# Table of crystals of space group P4/nbm: density and lattice parameter a

With PET-MAD-S 1.6 in UPET, the density and lattice parameter a were calculated for 6 crystals of space group P4/nbm. The results are listed in the table. Unlike the other columns, the mean atomic mass is taken from the formula. No calculation is needed for it.

| crystal | density (g/cm³) | mean atomic mass (u) | a (Å) |
|---|---|---|---|
| PtGe4 | 9.017 | 97 | 5.93 |
| PbSeS | 6.867 | 106 | 6.31 |
| ZrHfS4 | 5.312 | 66 | 6.35 |
| ZrHfSe4 | 6.737 | 98 | 6.67 |
| PtPb4 | 12.175 | 205 | 6.72 |
| Hf4AlGa | 11.283 | 135 | 6.76 |

On the whole, the density is higher in crystals whose mean atomic mass is higher. The trend is not without exceptions. One exception is PbSeS compared with PtGe4: PbSeS has the higher mean atomic mass of the two (106 u against 97 u), yet its density is lower (6.867 g/cm³ against 9.017 g/cm³). In PbSeS, the atoms are heavier on average than in PtGe4. They also take up more room, with 25.65 Å³ per atom against 17.89 Å³. Because density is mean atomic mass divided by volume per atom, this larger volume makes PbSeS the less dense of the two. At the top of the range in density stands PtPb4, with 12.175 g/cm³. At the bottom stands ZrHfS4, with 5.312 g/cm³.